Here we compare 9 films with (001) faces. We calculate their electron affinity, ionisation energy and band gap with RPBE, using SIESTA. All structures here are relaxed beforehand with PBE.

```
crystal       crystal structure    film  electron affinity (eV)  ionisation energy (eV)  band gap (eV)
Sc2AlN3(001)             I4/mmm   6.5 Å                    1.82                   2.617          0.800
Ag2CO3(001)              P2_1/m  15.0 Å                    4.99                   5.877          0.890
MgTi2O5(001)               Cmcm  15.2 Å                    3.55                   5.697          2.143
CaSe(001)             rock salt   8.9 Å                    2.05                   4.567          2.522
MoPbO4(001)              I4_1/a  15.4 Å                    4.22                   6.954          2.731
ScTaO4(001)                P2/c   7.7 Å                    3.19                   6.181          2.995
SrZrO3(001)                Pnma   8.7 Å                    1.78                   5.282          3.502
ScAlO3(001)                C2/m  19.2 Å                    1.95                   5.793          3.841
HfO2(001)                P2_1/c   7.9 Å                    2.51                   6.881          4.368
```

The electron affinity and the ionisation energy mostly go up together in this table. The tendency fails for Ag2CO3(001) against HfO2(001): the electron affinity of Ag2CO3(001) is larger (4.99 eV versus 2.51 eV), and still its ionisation energy is lower (5.877 eV versus 6.881 eV).